Net spin moments per atom for a set of crystals of space group Cmc2_1

The net spin moments per atom were calculated for 6 crystals of space group Cmc2_1. The method is PBE. The program is GPAW 26.7.0. The calculations do not give the mean atomic mass. The formula does.

```
crystal  net moment per atom (μB)  mean atomic mass (u)
MnS                           0.0                  43.5
BaCuF4                        0.2                  46.1
TaVO4                         0.3                  49.3
Co3Ru                         1.0                  69.5
Co3Rh                         1.4                  69.9
Co3Ir                         1.3                  92.3
```

Crystals with a higher mean atomic mass mostly have a larger net spin moment per atom. Compare Co3Ir and Co3Rh. Co3Ir has a higher mean atomic mass, 92.3 u against 69.9 u. Yet its net spin moment per atom is smaller, 1.3 μB against 1.4 μB. The largest value of the net spin moment per atom is 1.4 μB, for Co3Rh. The smallest is 0.0 μB, for MnS.